**Table of change in volume per atom and distance to the site's neighbours, point defects in crystals that contain lithium**

The table lists change in volume per atom and distance to the site's neighbours for 18 point defects in crystals that contain lithium, calculated with r2SCAN in the unnamed code.

| crystal | crystal structure | defect | change in volume (%) | mean distance to neighbours (Å) |
|---|---|---|---|---|
| Li3Bi | Fm-3m | Cd-doped, cell of 32 atoms | 2.907 | 3.011 |
| LiHg3 | P6_3/mmc | 25% Mg, +1.2% biaxial strain in the (0001) plane | 0.076 | 3.124 |
| Li2S | antifluorite | 12.5% Cl | 1.023 | 2.629 |
| LiCr3O8 | Pnnm | Mg-doped, cell of 48 atoms | -0.107 | 2.076 |
| LiNbO3 | R3c | Cd-doped, cell of 40 atoms | 2.436 | 2.221 |
| LiVMnO4 | Cmcm | 4.17% N | -1.035 | 1.785 |
| NaLiTaNbO6 | R3 | Ni-doped, cell of 40 atoms | -0.006 | 2.137 |
| Li2O | Pnma | Se-doped, cell of 48 atoms | 8.017 | 2.342 |
| LiAsSe2 | C2/m | Si-doped, cell of 32 atoms | -1.599 | 2.357 |
| Li2Ga4PtRh | R-3m | 25% Pd, +2% biaxial strain in the (0001) plane | 0.184 | 2.698 |
| Li2CdGeSe4 | I-42m | In-doped, cell of 40 atoms | 0.871 | 2.645 |
| LiMg7 | P-6m2 | 11.1% Zr | 0.356 | 3.155 |
| Li2PNO2 | Cmc2_1 | 25% C | 2.300 | 1.728 |
| Li7TaO6 | R3 | Zn-doped, cell of 28 atoms | 4.480 | 2.148 |
| LiO | P6_3/mmc | 25% As | 31.184 | 1.737 |
| LiNbO2 | P6_3/mmc | 2.78% Se | 2.457 | 2.387 |
| LiInO | P4/mmm | F-doped, cell of 24 atoms | 1.500 | 2.276 |
| LiIn3 | Cu3Au type | Ga-doped, cell of 32 atoms | -1.173 | 3.125 |

At the top of the change in volume per atom range is LiO with 25% As with 31.184 %. At the bottom is Si-doped LiAsSe2 with -1.599 %. Change in volume per atom and distance to the site's neighbours show no clear relation in this table.